This exercise uses 17 crystals of space group Pnma. Their mean nearest-neighbour distance and density come from calculations with PET-MAD-S 1.6+D3(BJ) in UPET. The mean atomic mass needs no calculation of the crystal. The formula is enough.

| crystal | mean atomic mass (u) | mean nearest-neighbour distance (Å) | density (g/cm³) |
|---|---|---|---|
| H4CSN2 | 9.5 | 1.14 | 1.51 |
| Bi2S3 | 102.8 | 2.67 | 6.84 |
| Te2C | 89.1 | 1.91 | 4.42 |
| CaH2 | 14.0 | 2.27 | 2.02 |
| Se2C | 56.7 | 1.69 | 3.22 |
| CO2 | 14.7 | 1.16 | 1.71 |
| CaSeO3 | 33.4 | 1.84 | 3.91 |
| BaI2 | 130.4 | 3.50 | 5.20 |
| Bi2Se3 | 131.0 | 2.78 | 7.67 |
| BiSBr | 107.0 | 2.74 | 6.46 |
| SbSeI | 109.2 | 2.79 | 5.68 |
| TaCuS3 | 68.1 | 2.27 | 5.84 |
| Ca2Ge | 50.9 | 3.01 | 3.13 |
| SbSCl | 63.1 | 2.59 | 4.14 |
| CS2 | 25.4 | 1.55 | 1.66 |
| TiPtSi | 90.3 | 2.45 | 10.32 |
| BiSI | 122.6 | 2.80 | 6.57 |

Sort the crystals by mean atomic mass. The mean nearest-neighbour distance then mostly grows as well. So a higher mean atomic mass tends to mean a larger mean nearest-neighbour distance. Compare Bi2S3 and Ca2Ge. The mean atomic mass is higher for Bi2S3, 102.8 u against 50.9 u. Still, the mean nearest-neighbour distance of Bi2S3 is smaller, 2.67 Å against 3.01 Å. BaI2 has the largest mean nearest-neighbour distance in the table, 3.50 Å. The smallest mean nearest-neighbour distance belongs to H4CSN2, with 1.14 Å.